# Results: lattice parameter a and density for crystals of space group Im-3

I ran PBE calculations in the unnamed plane-wave code for 10 crystals of space group Im-3 and collected their lattice parameter a and density in the table below. PBE usually gives volumes slightly larger than measured, so the densities here are likely slightly too low.

<table>
<tr><th>crystal</th><th>a (Å)</th><th>density (g/cm³)</th></tr>
<tr><td>NiSb3</td><td>9.26</td><td>7.104</td></tr>
<tr><td>FeSb3</td><td>9.18</td><td>7.224</td></tr>
<tr><td>CoSb3</td><td>9.12</td><td>7.436</td></tr>
<tr><td>RhSb3</td><td>9.37</td><td>7.549</td></tr>
<tr><td>LaOs4P12</td><td>8.14</td><td>7.831</td></tr>
<tr><td>CaOs4Sb12</td><td>9.43</td><td>8.947</td></tr>
<tr><td>SrOs4Sb12</td><td>9.45</td><td>9.098</td></tr>
<tr><td>YOs4Sb12</td><td>9.42</td><td>9.187</td></tr>
<tr><td>EuOs4Sb12</td><td>9.43</td><td>9.393</td></tr>
<tr><td>LaOs4Bi12</td><td>9.83</td><td>11.907</td></tr>
</table>

I get the largest lattice parameter a for LaOs4Bi12, at 9.83 Å, and the smallest lattice parameter a for LaOs4P12, at 8.14 Å. As a rule in this table, a larger lattice parameter a goes together with a higher density. NiSb3 and LaOs4P12 go against this. NiSb3 has the larger lattice parameter a of the two, 9.26 Å compared with 8.14 Å, but its density, 7.104 g/cm³, is lower than the 7.831 g/cm³ of LaOs4P12.